Crystals of space group Pm and their density and minimum optical phonon frequency

This table collects density and minimum optical phonon frequency for 13 crystals of space group Pm, each calculated with PBE+D3(BJ) in the unnamed code.

```
crystal      density (g/cm³)  min. optical phonon at Γ (cm⁻¹)
CrMoSO5                 3.15                               41
ZnSnF6                  4.65                               49
TiPtSe2S2               6.63                               96
Mo4Te3Se5               7.47                               29
PtSnSe2S2               6.98                               91
ZrPtSe2S2               6.72                               90
Sc3SbTe3Se3             5.40                               57
WMo3Se3S5               6.58                               30
WSeS                    8.76                               27
CrMoO6                  3.39                               70
CrWO6                   4.61                               50
GeSnSe2S2               5.10                               74
CrTeO6                  3.95                               66
```

Of all entries, TiPtSe2S2 has the highest minimum optical phonon frequency (96 cm⁻¹) and WSeS the lowest (27 cm⁻¹). Minimum optical phonon frequency does not follow density in any clear way here. Averaged over the 3 crystals that contain platinum, the minimum optical phonon frequency is 92 cm⁻¹. The remaining crystals average 49 cm⁻¹. Close in density, at 6.63 g/cm³ and 6.58 g/cm³, the crystals TiPtSe2S2 and WMo3Se3S5 are far apart in minimum optical phonon frequency, at 96 cm⁻¹ and 30 cm⁻¹.